# Calculated effective electron mass and density for crystals of two elements

The following table gives calculated values of effective electron mass and density for 8 crystals of two elements. All calculations used rev-vdW-DF2 and were run in CP2K 2026.2.

| crystal | electron mass (mₑ) | density (g/cm³) |
|---|---|---|
| FeO4 (C2/c) | 1.96 | 2.96 |
| SiS2 (C222_1) | 1.11 | 2.17 |
| CO2 (P4_12_12) | 1.00 | 3.19 |
| SiSe2 (C222_1) | 0.91 | 3.62 |
| WS2 (P6_3/mmc) | 0.54 | 7.62 |
| BaF2 (fluorite) | 0.49 | 4.83 |
| GeO2 (I-42d) | 0.48 | 3.62 |
| LiI (rock salt) | 0.27 | 4.10 |

Reading down the effective electron mass column, the largest value is that of FeO4, 1.96 mₑ, and the smallest value is that of LiI, 0.27 mₑ. Crystals with a larger effective electron mass tend to have a lower density. An exception: WS2 has a larger effective electron mass than GeO2 (0.54 mₑ and 0.48 mₑ), but the density of WS2, 7.62 g/cm³, is higher than that of GeO2, 3.62 g/cm³. For the 3 entries that contain oxygen, the effective electron mass averages 1.15 mₑ. For all other entries it averages 0.66 mₑ.